Each row gives the calculated distance to the site's neighbours and gap between filled and empty levels of one of 9 point defects in crystals that contain fluorine (r2SCAN, VASP 6.6.1).

```
crystal,crystal structure,defect,mean distance to neighbours (Å),gap between filled and empty levels (eV)
SrBrF,P4/nmm,"Te-doped, cell of 24 atoms",3.53,0.00
BaZnAsF,P4/nmm,25% Te,2.82,0.00
KHF2,I4/mcm,"Na-doped, cell of 32 atoms",2.54,7.99
SrClF,P4/nmm,12.5% O,2.52,1.49
Mg3CdF8,C2/m,6.25% O,2.08,2.16
YF3,ReO3 type,"Mn-doped, cell of 32 atoms",2.00,0.00
CrF3,R-3c,"Mn-doped, cell of 32 atoms",1.93,0.00
NaCoF4,Cmmm,25% O,1.61,1.07
RbCOF3,P2_1/c,"N-doped, cell of 24 atoms",1.30,1.70
```

Na-doped KHF2 and SrClF with 12.5% O have nearly the same distance to the site's neighbours (2.54 Å, 2.52 Å) but clearly different gaps between filled and empty levels (7.99 eV, 1.49 eV). The gap between filled and empty levels does not follow the distance to the site's neighbours in any clear way here.